Calculated density, band gap and formation energy for crystals of 5 elements

For 6 crystals of 5 elements I give here the density, band gap and formation energy. The values come from my own calculations with PBE, run in SIESTA 5.4.2. Mean atomic masses are taken from the formula of each crystal. They are not calculated results.

| crystal | structure | density (g/cm³) | mean atomic mass (u) | band gap (eV) | formation energy (eV/atom) |
|---|---|---|---|---|---|
| Al5Ni2CuPtIr | Cm | 8.1 | 70.31 | 0.0 | -0.621 |
| In3CuAu2PdSn | Pmm2 | 10.4 | 128.38 | 0.0 | -0.187 |
| Y4HfTi2SnO14 | C2/m | 5.8 | 44.21 | 3.0 | -3.231 |
| Ga4In4SbAs5P2 | Fmm2 | 5.0 | 81.03 | 0.0 | -0.256 |
| Mg2Zn2SiSnO8 | Imm2 | 4.9 | 32.44 | 1.7 | -2.052 |
| Hf4ZnAl4Ga2Ag | P-1 | 9.1 | 94.55 | 0.0 | -0.383 |

No crystal here exceeds the density of In3CuAu2PdSn, which is 10.4 g/cm³, and none falls below that of Mg2Zn2SiSnO8, which is 4.9 g/cm³. On the whole, the mean atomic mass is higher where the density is higher.

Al5Ni2CuPtIr has a higher density than Ga4In4SbAs5P2 (8.1 g/cm³ against 5.0 g/cm³), yet its mean atomic mass is lower: 70.31 u against 81.03 u. I attribute the lower density of Ga4In4SbAs5P2 entirely to volume. Its atoms take up 26.92 Å³ each, while those of Al5Ni2CuPtIr take up 14.46 Å³, so Ga4In4SbAs5P2 is less dense despite its heavier atoms.